Let me start with what is in the table: 16 point defects in crystals that contain tin and their change in volume per atom, distance to the site's neighbours and substitution energy, each value from a MACE calculation with MACE-MPA-0+D3(BJ).

```json
[
  {"crystal": "Cd3Cu2Sn3O8", "crystal structure": "C2", "defect": "Al-doped, cell of 32 atoms", "change in volume (%)": 0.5, "mean distance to neighbours (Å)": 1.7974, "substitution energy (eV)": -2.4},
  {"crystal": "Ba2ZrSnO6", "crystal structure": "Fm-3m", "defect": "Ti-doped, cell of 40 atoms", "change in volume (%)": -1.3, "mean distance to neighbours (Å)": 2.0175, "substitution energy (eV)": -3.9},
  {"crystal": "SnC", "crystal structure": "zinc blende", "defect": "Ga-doped, cell of 32 atoms", "change in volume (%)": -1.8, "mean distance to neighbours (Å)": 2.0789, "substitution energy (eV)": -0.1},
  {"crystal": "BaSnF4", "crystal structure": "P4/nmm", "defect": "Bi-doped, cell of 24 atoms", "change in volume (%)": 0.6, "mean distance to neighbours (Å)": 2.2261, "substitution energy (eV)": 0.9},
  {"crystal": "FeAg2SnS4", "crystal structure": "Fmm2", "defect": "Al-doped, cell of 32 atoms", "change in volume (%)": -1.9, "mean distance to neighbours (Å)": 2.2731, "substitution energy (eV)": -1.6},
  {"crystal": "SnS2", "crystal structure": "CdI2 type", "defect": "V-doped, cell of 27 atoms", "change in volume (%)": -2.6, "mean distance to neighbours (Å)": 2.4208, "substitution energy (eV)": -0.6},
  {"crystal": "Ti2Sn2SeS7", "crystal structure": "P3m1", "defect": "Al-doped, cell of 36 atoms", "change in volume (%)": -1.9, "mean distance to neighbours (Å)": 2.4296, "substitution energy (eV)": -1.1},
  {"crystal": "ZrSnS4", "crystal structure": "P-3m1", "defect": "Ti-doped, cell of 24 atoms", "change in volume (%)": -1.7, "mean distance to neighbours (Å)": 2.4582, "substitution energy (eV)": 1.0},
  {"crystal": "PtSnS4", "crystal structure": "P3m1", "defect": "In-doped, cell of 36 atoms", "change in volume (%)": -0.9, "mean distance to neighbours (Å)": 2.6059, "substitution energy (eV)": 0.5},
  {"crystal": "HfSnS4", "crystal structure": "P3m1", "defect": "Se-doped, cell of 24 atoms", "change in volume (%)": 0.7, "mean distance to neighbours (Å)": 2.6755, "substitution energy (eV)": 0.3},
  {"crystal": "TiSn3Se8", "crystal structure": "P-3m1", "defect": "Sb-doped, cell of 36 atoms", "change in volume (%)": 0.0, "mean distance to neighbours (Å)": 2.7112, "substitution energy (eV)": 0.6},
  {"crystal": "Pt2Sn3S10", "crystal structure": "C2/m", "defect": "Cl-doped, cell of 45 atoms", "change in volume (%)": 0.8, "mean distance to neighbours (Å)": 2.7369, "substitution energy (eV)": -0.6},
  {"crystal": "TiSnSeS3", "crystal structure": "P3m1", "defect": "Bi-doped, cell of 24 atoms", "change in volume (%)": 1.7, "mean distance to neighbours (Å)": 2.7489, "substitution energy (eV)": 1.3},
  {"crystal": "HfSnSe4", "crystal structure": "P-3m1", "defect": "In-doped, cell of 24 atoms", "change in volume (%)": -1.0, "mean distance to neighbours (Å)": 2.7606, "substitution energy (eV)": 3.4},
  {"crystal": "ZrSnSeS3", "crystal structure": "P3m1", "defect": "Sb-doped, cell of 24 atoms", "change in volume (%)": 0.5, "mean distance to neighbours (Å)": 2.8946, "substitution energy (eV)": 1.4},
  {"crystal": "Cs2SnI5Br", "crystal structure": "I4mm", "defect": "Sb-doped, cell of 36 atoms", "change in volume (%)": 1.0, "mean distance to neighbours (Å)": 2.9713, "substitution energy (eV)": 0.6}
]
```

If we look down the substitution energy column, In-doped HfSnSe4 has the highest substitution energy, 3.4 eV, while Ti-doped Ba2ZrSnO6 has the lowest substitution energy, -3.9 eV. On the whole, substitution energy and distance to the site's neighbours go up together, in the sense that crystals whose substitution energy is higher mostly have a larger distance to the site's neighbours. Take Bi-doped BaSnF4 and Cl-doped Pt2Sn3S10, though. The substitution energy of Bi-doped BaSnF4 is higher, 0.9 eV to -0.6 eV, but its distance to the site's neighbours, at 2.2261 Å, is smaller than the 2.7369 Å of Cl-doped Pt2Sn3S10. Here's one grouping: 5 crystals that contain selenium, with a mean substitution energy of 1.1 eV, and the others, with a mean of -0.5 eV.